This page gives calculated bulk modulus and elastic constant C13 for 14 crystals that contain nickel. The calculations were done in MACE at the MACE-MPA-0 level.

| crystal | bulk modulus (GPa) | C13 (GPa) |
|---|---|---|
| Ni3PtGe4 (R3) | 124.57 | 108.74 |
| In2Ni3Au (P6/mmm) | 102.87 | 59.65 |
| CoNiSi2P2 (R3m) | 160.72 | 146.36 |
| Ni3AuSn2 (P-3m1) | 136.70 | 93.06 |
| CeGaNi2As (I4mm) | 97.59 | 80.99 |
| Co7Ni2 (P-31m) | 208.53 | 111.06 |
| FeNi2PO6 (R3) | 210.37 | 133.61 |
| Ti3Ni3SiGe2 (P-6) | 154.66 | 132.58 |
| InCoNi (P3m1) | 111.73 | 85.65 |
| MgNi4S6 (R-3) | 98.32 | 70.65 |
| Ni3RuSi8 (R-3m) | 157.91 | 133.63 |
| Co3Ni2Si10 (R-3m) | 183.55 | 122.42 |
| Y2Fe2Ni6CuPt (P-6m2) | 153.13 | 104.31 |
| Al3NiPtIr (P4mm) | 207.37 | 196.14 |

The bulk modulus ranges from 97.59 GPa for CeGaNi2As up to 210.37 GPa for FeNi2PO6. There is a rough trend that the bulk modulus is higher where the elastic constant C13 is higher. The trend breaks for Ni3RuSi8 and Co7Ni2. Ni3RuSi8 has an elastic constant C13 of 133.63 GPa and Co7Ni2 one of 111.06 GPa, yet the bulk modulus is 157.91 GPa for Ni3RuSi8 and 208.53 GPa for Co7Ni2, so lower for Ni3RuSi8. The elastic constant C13 hardly differs between FeNi2PO6 (133.61 GPa) and Ni3RuSi8 (133.63 GPa). The bulk modulus does, though: 210.37 GPa for FeNi2PO6, 157.91 GPa for Ni3RuSi8.